# Table of density of states near the Fermi level and work function for films with (100) faces

The table lists the density of states near the Fermi level and work function of 7 films with (100) faces. All values come from calculations with PBE+D3(BJ) in GPAW 26.7.0. The crystal structures come from an earlier relaxation with a different method, PBE.

| crystal | crystal structure | film | DOS within 0.2 eV of the Fermi level (states/eV per atom) | work function (eV) |
|---|---|---|---|---|
| MgCu2SnSe4(100) | C2/m | 19.0 Å | 0.3 | 5.3 |
| CaZn2Si2(100) | Imm2 | 6.1 Å | 0.4 | 3.8 |
| Si3GeC2(100) | I-4m2 | 9.8 Å | 0.1 | 4.4 |
| Ag3Sn(100) | Pmmn | 12.2 Å | 0.3 | 4.4 |
| Li3Mg2(100) | C2/m | 21.6 Å | 0.5 | 3.6 |
| MgIn3(100) | I4/mmm | 11.5 Å | 0.4 | 3.9 |
| Cu2AgSn(100) | P2_1/m | 10.0 Å | 0.3 | 4.3 |

A larger work function generally goes along with a lower density of states near the Fermi level in this table, although the trend is not strict. One exception involves MgCu2SnSe4(100) and Si3GeC2(100). The work function of MgCu2SnSe4(100) (5.3 eV) exceeds that of Si3GeC2(100) (4.4 eV), while its density of states near the Fermi level (0.3 states/eV per atom) is higher than that of Si3GeC2(100) (0.1 states/eV per atom). Of all entries, MgCu2SnSe4(100) has the largest work function (5.3 eV) and Li3Mg2(100) the smallest work function (3.6 eV). The 3 crystals that contain tin have a mean work function of 4.7 eV, the others a mean of 3.9 eV.